Numerical results for crystals of space group Pmma: mean nearest-neighbour distance, lattice parameter b and density

For 6 crystals of space group Pmma, the mean nearest-neighbour distance, lattice parameter b and density were calculated with SevenNet-0+D3(BJ), using SevenNet, and are listed below. The mean atomic mass follows from the chemical formula and is not a result of the calculations.

```
crystal,mean nearest-neighbour distance (Å),b (Å),density (g/cm³),mean atomic mass (u)
WMoSe4,2.53,3.2907,8.2,99.28
CaHfBr6,2.80,3.7575,5.3,87.25
WMoS4,2.41,3.1564,6.6,68.01
GaInCu2O4,1.91,3.1458,6.2,46.95
Sc2AlInN4,2.11,4.4992,5.4,35.97
ZrTiO4,2.02,3.1304,4.7,33.85
```

WMoSe4 shows the highest density in the table, 8.2 g/cm³. The lowest density, 4.7 g/cm³, belongs to ZrTiO4. Across the table, the mean atomic mass mostly increases with the density. GaInCu2O4 and CaHfBr6 depart from this tendency. The density of GaInCu2O4 is higher (6.2 g/cm³ against 5.3 g/cm³), but its mean atomic mass is lower (46.95 u against 87.25 u). Although the atoms of CaHfBr6 are heavier than those of GaInCu2O4, CaHfBr6 is the less dense crystal. The reason is the volume per atom, 27.547 Å³ for CaHfBr6 and 12.560 Å³ for GaInCu2O4. Density is mean atomic mass divided by this volume.